### Crystals that contain germanium compared by bulk modulus and Young's modulus

For 16 crystals that contain germanium, we calculated the bulk modulus and Young's modulus with MACE-MPA-0, using MACE. The results are collected in the table that follows. One column is different in kind: the mean atomic mass is simply worked out from the formula of each crystal.

```
crystal        structure  mean atomic mass (u)  bulk modulus (GPa)  Young's modulus (GPa)
TaCo6SiGe            P-6                  70.6               201.7                    161
WMoSi2Ge2           Aem2                  80.2               201.2                    354
ZrHfGeSnO8          Pmmm                  49.1               189.5                    231
NiPd3Pt2Si2Ge         Pm                  99.7               173.9                    126
RuGe               P2_13                  86.8               173.7                    224
Co2Ni2SiGe3           P1                  60.2               150.2                    177
HfCo2Ge           P4/mmm                  92.2               145.8                    111
Mg4Si2GeSnN8          P1                  28.5               145.5                    203
ZrTiSi2Ge2            C2                  56.8               134.2                    208
MnMoGe2             P2_1                  74.0               114.0                    150
GeSn3C2               Cm                  75.5                90.7                     79
Li4Mg2SiGeO8          Pm                  19.1                85.8                    118
GdGaGe             P-6m2                  99.9                76.4                    114
Ge7Pb              I-42m                  89.5                57.6                     73
CaGe2               R-3m                  61.8                55.1                     82
Ge4Te3Se             R3m                  94.0                30.7                     38
```

- The highest bulk modulus belongs to TaCo6SiGe (201.7 GPa), while Ge4Te3Se has the lowest (30.7 GPa).
- The Young's modulus and the bulk modulus are broadly linked, in that crystals with a higher Young's modulus mostly show a higher bulk modulus.
- One exception is ZrTiSi2Ge2. Its Young's modulus of 208 GPa is higher than the 126 GPa of NiPd3Pt2Si2Ge, but its bulk modulus, at 134.2 GPa, is lower than that of NiPd3Pt2Si2Ge, at 173.9 GPa.
- If we separate the 7 crystals that contain silicon from the rest, the mean bulk modulus comes to 156.1 GPa for that group and 103.7 GPa for the others.